**Debye temperature, band gap and bulk modulus of crystals that contain boron**

The following table holds calculated values. It gives the Debye temperature, band gap and bulk modulus for 10 crystals that contain boron. The calculations used GFN1-xTB in tblite.

```
crystal,elastic Debye temperature (K),band gap (eV),bulk modulus (GPa)
AlB4AsN4 (Cm),471.12,0.0,42.9
B4BiP3 (Amm2),614.20,0.7,139.2
B4SbP3 (P-43m),737.57,1.6,148.7
B6SbAsP4 (C222),758.66,1.5,152.6
B8SbAsP6 (Amm2),801.31,1.7,153.7
AlB3P2N2 (Cm),853.17,0.8,163.2
BP (zinc blende),977.97,2.1,162.9
B2PN (Pmn2_1),1228.47,2.0,229.8
B6PN5 (P31m),1575.48,5.4,320.5
BN (zinc blende),1834.74,9.8,389.7
```

- Crystals with a larger band gap mostly have a higher Debye temperature as well.
- B4SbP3 and AlB3P2N2 form an exception. B4SbP3 has the larger band gap of the two, with 1.6 eV against 0.8 eV. Its Debye temperature, however, is lower, with 737.57 K against 853.17 K.
- The largest band gap belongs to BN. The smallest band gap belongs to AlB4AsN4.